**Crystals that contain bismuth: calculated elastic constant C11, minimum optical phonon frequency and density**

For 11 crystals that contain bismuth we calculated the elastic constant C11, minimum optical phonon frequency and density with SevenNet-l3i5, using SevenNet 0.13.0. The results are collected in the table below.

| crystal | C11 (GPa) | min. optical phonon at Γ (cm⁻¹) | density (g/cm³) |
|---|---|---|---|
| YBiTeSe (R3m) | 25.41 | 24.2 | 6.9 |
| ScTiBi2O6 (R3) | 123.89 | 56.8 | 7.5 |
| Mn3Ni3BiP2 (P-6) | 124.63 | 63.5 | 8.4 |
| LaTiBiO6 (P312) | 210.09 | 77.1 | 6.2 |
| Ti6BiSb (P-6m2) | 128.14 | 73.7 | 7.0 |
| LiAg2Bi (Heusler) | 44.73 | 59.7 | 8.6 |
| Cr3NiBi4 (P-3m1) | 75.43 | 46.2 | 9.5 |
| CaSnBi2O6 (R-3) | 145.88 | 93.7 | 7.2 |
| In5BiSb4 (R3m) | 54.63 | 19.2 | 5.6 |
| Sc6BiSb (P-6m2) | 99.13 | 11.3 | 5.4 |
| SrAg4Bi2 (R-3m) | 49.50 | 15.1 | 8.8 |

In most rows, a higher elastic constant C11 is paired with a higher minimum optical phonon frequency. Treat this as a tendency, not a rule. Sc6BiSb and LiAg2Bi go against this tendency. The elastic constant C11 of Sc6BiSb (99.13 GPa) is higher than that of LiAg2Bi (44.73 GPa), yet its minimum optical phonon frequency (11.3 cm⁻¹) is lower than the minimum optical phonon frequency of LiAg2Bi (59.7 cm⁻¹). Splitting the table by whether the crystals contain oxygen gives a mean minimum optical phonon frequency of 75.9 cm⁻¹ for those 3 crystals and 39.1 cm⁻¹ for the rest. The minimum optical phonon frequency spans a range from 11.3 cm⁻¹ for Sc6BiSb up to 93.7 cm⁻¹ for CaSnBi2O6.